**Computed maximum atomic spin moments for crystals of space group Pm**

The maximum atomic spin moments of 10 crystals of space group Pm were calculated with PBE in FLEUR, and the results are collected in the following table. The calculations were performed on structures relaxed beforehand with PBEsol. Unlike the other columns, the mean atomic mass is determined by the formula alone and was not calculated.

| crystal | max. spin moment of an atom (μB) | mean atomic mass (u) |
|---|---|---|
| TaNbIr4Mo2Si4 | 0.4 | 112.2 |
| CoCu4Ag | 1.4 | 70.2 |
| MnFe2NiB4 | 1.5 | 33.6 |
| Co6NiRu | 1.7 | 64.2 |
| CoNiPdPt | 1.9 | 104.8 |
| Co2Pd5Pt | 2.1 | 105.6 |
| MnFe4Co3 | 2.6 | 56.9 |
| FeCo2Ni5 | 2.6 | 58.4 |
| Fe4CoPd | 2.7 | 64.8 |
| FeCo2Ni2Pd3 | 2.9 | 76.3 |

A comparison of the maximum atomic spin moment and mean atomic mass columns reveals no consistent trend. Averaged over the 5 crystals that contain iron, the maximum atomic spin moment is 2.5 μB. For the remaining crystals the mean is 1.5 μB. With 2.9 μB, FeCo2Ni2Pd3 has the largest maximum atomic spin moment of all entries, whereas the maximum atomic spin moment of TaNbIr4Mo2Si4, 0.4 μB, is the smallest.